**A table of maximum shift of a host atom and defect formation energy for point defects in crystals that contain selenium**

For 7 point defects in crystals that contain selenium, the maximum shift of a host atom and defect formation energy were computed with PET-OMat-S+D3(BJ). The program used was UPET. The table summarises the results.

```
crystal     crystal structure                                             defect  max. shift of a host atom (Å)  defect formation energy (eV)
GaIn3Se3S                P3m1  Ga-on-Se antisite (site 1 of 3), cell of 32 atoms                           0.22                          2.65
ZrHfSeS3                 P3m1                       Hf vacancy, cell of 23 atoms                           1.07                          6.50
TiSn3Se4S4               P3m1                       Ti vacancy, cell of 47 atoms                           1.13                          4.86
Ga2TeSe                P6_3mc                       Se vacancy, cell of 31 atoms                           0.44                          2.99
Bi2SeO5                  Aem2                  Xe interstitial, cell of 33 atoms                           0.78                          3.43
GaInAg2Se4                I-4                       Se vacancy, cell of 31 atoms                           0.82                          2.08
Mo2TeSe3                 P3m1                  Cu interstitial, cell of 25 atoms                           0.10                          1.37
```

The defect formation energy ranges from 1.37 eV for the Cu interstitial in Mo2TeSe3 to 6.50 eV for the Hf vacancy in ZrHfSeS3. The table suggests a connection between defect formation energy and maximum shift of a host atom. Crystals with a higher defect formation energy usually show a larger maximum shift of a host atom as well. The tendency does not hold for every pair. Compare the Se vacancy in Ga2TeSe and the Se vacancy in GaInAg2Se4: the Se vacancy in Ga2TeSe has the higher defect formation energy (2.99 eV against 2.08 eV), while its maximum shift of a host atom is smaller (0.44 Å against 0.82 Å). If we separate the 3 crystals that contain sulfur from the rest, we find an average defect formation energy of 4.67 eV for this group and 2.47 eV for the remaining crystals. Each defect is neutral, and its energy is taken relative to the pure elements, with which atoms are exchanged.